Point defects in crystals that contain titanium: maximum gap near the Fermi level, distance to the site's neighbours and change in volume per atom

Values of maximum gap near the Fermi level, distance to the site's neighbours and change in volume per atom are given for 6 point defects in crystals that contain titanium. All were obtained from HISS calculations performed with the unnamed code.

```
crystal   crystal structure                      defect  max. gap near the Fermi level (eV)  mean distance to neighbours (Å)  change in volume (%)
TiZnO3                  R-3                    12.5% Cd                                5.65                             2.25                   1.8
TiO2               I4_1/amd                      10% Pd                                4.19                             1.95                   0.2
Sr2TiO4              I4/mmm                    2.78% Se                                3.63                             2.52                   2.5
SrTiO3               I4/mcm   S-doped, cell of 40 atoms                                3.51                             2.28                   3.4
CaTiGeO5               C2/c   P-doped, cell of 32 atoms                                2.51                             2.15                   4.4
TiFe4Si3             P4/mmm  Sn-doped, cell of 32 atoms                                1.62                             2.44                   2.8
```

The maximum gap near the Fermi level ranges from 1.62 eV for Sn-doped TiFe4Si3 to 5.65 eV for TiZnO3 with 12.5% Cd. The change in volume per atom tends to fall as the maximum gap near the Fermi level rises across the table. Contrary to this tendency, the change in volume per atom of TiZnO3 with 12.5% Cd (1.8 %) is larger than that of TiO2 with 10% Pd (0.2 %), even though the maximum gap near the Fermi level of TiZnO3 with 12.5% Cd (5.65 eV) is larger than that of TiO2 with 10% Pd (4.19 eV).